Below are the calculated shear modulus, longitudinal speed of sound and mean nearest-neighbour distance of 13 crystals of the Cu3Au type. All values were obtained with SevenNet-0 in SevenNet.

```
crystal  shear modulus (GPa)  longitudinal speed of sound (km/s)  mean nearest-neighbour distance (Å)
Mg3In                      7                                 3.7                               3.1846
ThPb3                     11                                 2.5                               3.4837
NiAu3                     14                                 3.1                               2.8493
MnZn3                     19                                 3.6                               2.6929
NiAg3                     23                                 3.5                               2.8403
TiZn3                     24                                 4.5                               2.7771
HfAg3                     28                                 3.5                               2.9747
Ag3W                      33                                 3.7                               2.9201
InPt3                     38                                 3.8                               2.8662
NiCu3                     42                                 4.8                               2.5389
Ni3Sn                     53                                 5.1                               2.6358
Co3Pd                     56                                 5.1                               2.5772
Co3Rh                     64                                 5.1                               2.5409
```

The longitudinal speed of sound is mostly lower where the mean nearest-neighbour distance is larger, though not in every case. The tendency does not hold for Mg3In and NiAu3. Although Mg3In has the larger mean nearest-neighbour distance, 3.1846 Å compared with 2.8493 Å, its longitudinal speed of sound of 3.7 km/s is higher than the 3.1 km/s of NiAu3. The tendency also fails for Ag3W relative to NiAg3. With a larger mean nearest-neighbour distance of 2.9201 Å compared with 2.8403 Å, Ag3W nevertheless shows a higher longitudinal speed of sound, 3.7 km/s against 3.5 km/s. In the series NiCu3 2.5389 Å, NiAg3 2.8403 Å, NiAu3 2.8493 Å, one element is replaced by the next one down its group, and the mean nearest-neighbour distance rises at each step. The mean nearest-neighbour distance ranges from 2.5389 Å for NiCu3 to 3.4837 Å for ThPb3.